## Films that contain titanium: net spin moment per atom, density of states near the Fermi level and work function

We calculated the net spin moment per atom, density of states near the Fermi level and work function of 15 films that contain titanium. The method was PBEsol, and the program was GPAW.

| crystal | crystal structure | film | net moment per atom (μB) | DOS within 0.2 eV of the Fermi level (states/eV per atom) | work function (eV) |
|---|---|---|---|---|---|
| Zr3Ti(10-10) | – | 11 Å, Ti at the surface | 0.30 | 1.6 | 4.057 |
| Ti9Ga2In(0001) | – | 7 Å, Ga at the surface | 0.52 | 1.5 | 4.312 |
| Ti6InPb(0001) | – | 10 Å, In at the surface | 0.26 | 1.3 | 4.393 |
| Zr3TiZnPt(100) | – | 11 Å, Ti at the surface | 0.15 | 1.3 | 3.844 |
| Ti4V2Ni3(111) | – | 10 Å, V at the surface | 0.52 | 1.2 | 3.887 |
| TiMn2Sn(100) | Ama2 | 6.6 Å | 0.79 | 1.1 | 4.296 |
| TiCu2Au(110) | P4/mmm | 8.9 Å | 0.09 | 0.9 | 4.549 |
| TiMnGa2(110) | Pmmm | 8.8 Å | 0.53 | 0.9 | 4.456 |
| TiTaAl3Co(010) | Amm2 | 3.8 Å | 0.00 | 0.8 | 4.010 |
| TiCo2Sn(110) | Heusler | 8.5 Å | 0.17 | 0.8 | 4.349 |
| TiMnRh2(110) | – | 8 Å, Ti at the surface | 0.98 | 0.7 | 4.611 |
| TiAg2Au(110) | P4/mmm | 9.5 Å | 0.30 | 0.7 | 4.562 |
| Zr2Ti2VN5(010) | Imm2 | 4.4 Å | 0.05 | 0.6 | 2.703 |
| Ti2VO5(001) | – | 10 Å, V at the surface | 0.32 | 0.5 | 4.030 |
| TiCrN2(110) | P4/mmm | 8.3 Å | 0.66 | 0.4 | 3.395 |

The net spin moment per atom of TiMnRh2(110) is the largest in this set, at 0.98 μB. At the other end, TiTaAl3Co(010) has a net spin moment per atom of 0.00 μB. Within this set, the work function does not follow the net spin moment per atom in any evident way. Of the crystals listed, 3 contain manganese. These have a mean net spin moment per atom of 0.77 μB, compared with 0.28 μB for the remainder.